# Crystals of space group P-4m2 with their calculated band gap, Fermi velocity and volume per atom

This table gives calculated band gap, Fermi velocity and volume per atom for 6 crystals of space group P-4m2. The method is r2SCAN+rVV10, and the calculations were done in VASP.

| crystal | band gap (eV) | mean Fermi velocity (×10⁵ m/s) | volume per atom (Å³) |
|---|---|---|---|
| Cu2NF | 0.0 | 3.6 | 11.449 |
| HfTaC2 | 0.0 | 6.4 | 14.745 |
| FeCoSe2 | 0.0 | 3.8 | 17.840 |
| ZnFeSe2 | 0.0 | 2.3 | 22.191 |
| ZrSiGe2 | 0.0 | 3.3 | 24.952 |
| GeSnPb2 | 0.0 | 6.7 | 34.894 |

The volume per atom ranges from 11.449 Å³ for Cu2NF to 34.894 Å³ for GeSnPb2. Between the volume per atom and the Fermi velocity, this table shows no clear connection.